Calculated volume per atom, formation energy and band gap of crystals of space group R3 that contain tin

Table 1 gives calculated values of volume per atom, formation energy and band gap for 14 crystals of space group R3 that contain tin. The calculations used PBEsol and were run in Quantum ESPRESSO.

```json
[
  {"crystal": "InCuSn2O6", "volume per atom (Å³)": 12.35, "formation energy (eV/atom)": -1.429, "band gap (eV)": 0.0},
  {"crystal": "MgCdGeSnO6", "volume per atom (Å³)": 11.37, "formation energy (eV/atom)": -1.838, "band gap (eV)": 2.0},
  {"crystal": "MgZnGeSnO6", "volume per atom (Å³)": 10.57, "formation energy (eV/atom)": -1.904, "band gap (eV)": 2.4},
  {"crystal": "TiZnCdSnO6", "volume per atom (Å³)": 11.57, "formation energy (eV/atom)": -1.949, "band gap (eV)": 2.3},
  {"crystal": "Mg2GeSnSe6", "volume per atom (Å³)": 23.23, "formation energy (eV/atom)": -0.578, "band gap (eV)": 0.0},
  {"crystal": "HfZnCdSnO6", "volume per atom (Å³)": 11.99, "formation energy (eV/atom)": -2.084, "band gap (eV)": 2.2},
  {"crystal": "MgTiCdSnO6", "volume per atom (Å³)": 11.57, "formation energy (eV/atom)": -2.222, "band gap (eV)": 2.6},
  {"crystal": "Ru4GeSn3", "volume per atom (Å³)": 16.20, "formation energy (eV/atom)": -0.097, "band gap (eV)": 0.0},
  {"crystal": "ZnCuSn2O6", "volume per atom (Å³)": 11.35, "formation energy (eV/atom)": -1.352, "band gap (eV)": 0.0},
  {"crystal": "Cd2GeSnO6", "volume per atom (Å³)": 11.34, "formation energy (eV/atom)": -1.457, "band gap (eV)": 0.9},
  {"crystal": "NaLiMoSnO6", "volume per atom (Å³)": 11.17, "formation energy (eV/atom)": -1.917, "band gap (eV)": 2.3},
  {"crystal": "Zr3GaMo3Sn", "volume per atom (Å³)": 17.90, "formation energy (eV/atom)": -0.172, "band gap (eV)": 0.0},
  {"crystal": "Al2GeSnO6", "volume per atom (Å³)": 10.21, "formation energy (eV/atom)": -2.123, "band gap (eV)": 1.4},
  {"crystal": "CaCdSn2O6", "volume per atom (Å³)": 13.17, "formation energy (eV/atom)": -1.936, "band gap (eV)": 1.9}
]
```

Where the formation energy is higher, the band gap is usually smaller. One exception concerns MgZnGeSnO6 and Al2GeSnO6. Of the two, MgZnGeSnO6 has the higher formation energy, at -1.904 eV/atom compared with -2.123 eV/atom. Its band gap of 2.4 eV is nevertheless larger than the 1.4 eV found for Al2GeSnO6. The 11 crystals that contain oxygen have a mean band gap of 1.6 eV. The remaining crystals average 0.0 eV.